This table gathers the volume per atom and minimum direct gap of 7 crystals of space group R3, all computed at the HSE06 level with the unnamed code.

```
crystal     volume per atom (Å³)  minimum direct gap (eV)
YAl3O6                       9.6                    6.929
Zn2GeSnO6                   10.6                    3.929
Ru4Si3Ge                    13.2                    0.838
Mg2GeSnS6                   19.9                    2.268
Mg2TiGeSe6                  22.4                    0.600
Mg2GeSnSe6                  23.4                    0.878
Mg2HfGeSe6                  23.4                    0.826
```

Although their minimum direct gaps are almost equal (0.838 eV for Ru4Si3Ge, 0.826 eV for Mg2HfGeSe6), the two differ markedly in volume per atom, at 13.2 Å³ and 23.4 Å³. Broadly speaking, minimum direct gap and volume per atom move in opposite directions in this table. The trend fails for Mg2GeSnSe6 against Mg2TiGeSe6: Mg2GeSnSe6 leads in minimum direct gap (0.878 eV against 0.600 eV), but its volume per atom is larger (23.4 Å³ against 22.4 Å³). The 4 crystals that contain magnesium have a mean volume per atom of 22.3 Å³, the others one of 11.1 Å³.

It should be kept in mind that such calculations say nothing about whether every one of these crystals can be synthesised. Some are known only as theoretical structures.